Formation energy and longitudinal speed of sound for a set of crystals of four elements

Here we look at 13 crystals of four elements. Their formation energy and longitudinal speed of sound were calculated in the unnamed plane-wave code with HSE06, and the table below shows the results.

```
crystal             formation energy (eV/atom)  longitudinal speed of sound (km/s)
Ca2GaAgSe4 (I-42m)                      -1.227                                3.56
Ba6SiGeO2 (P4/mmm)                      -1.296                                3.94
Mg2GaAgSe4 (I-42m)                      -0.996                                4.15
Zn3Be3TeSe5 (Cm)                        -0.767                                4.81
MnCoRhGe (F-43m)                        -0.571                                5.36
Sr4MnCuO6 (C2/m)                        -2.296                                5.43
ZnAl2SiAs4 (I-42m)                      -0.453                                5.73
Ba2TiTaO6 (Fm-3m)                       -3.121                                6.54
WMoSiGe3 (Amm2)                         -0.146                                6.61
CaYFe2O5 (P4/mmm)                       -2.401                                6.90
AlGaCu2O4 (R-3m)                        -1.801                                6.90
Al3CuP2S2 (P-4m2)                       -0.846                                7.02
YScCO (P6_3mc)                          -1.959                                7.36
```

For this set of crystals, the formation energy neither rises nor falls in any recognisable way with the longitudinal speed of sound.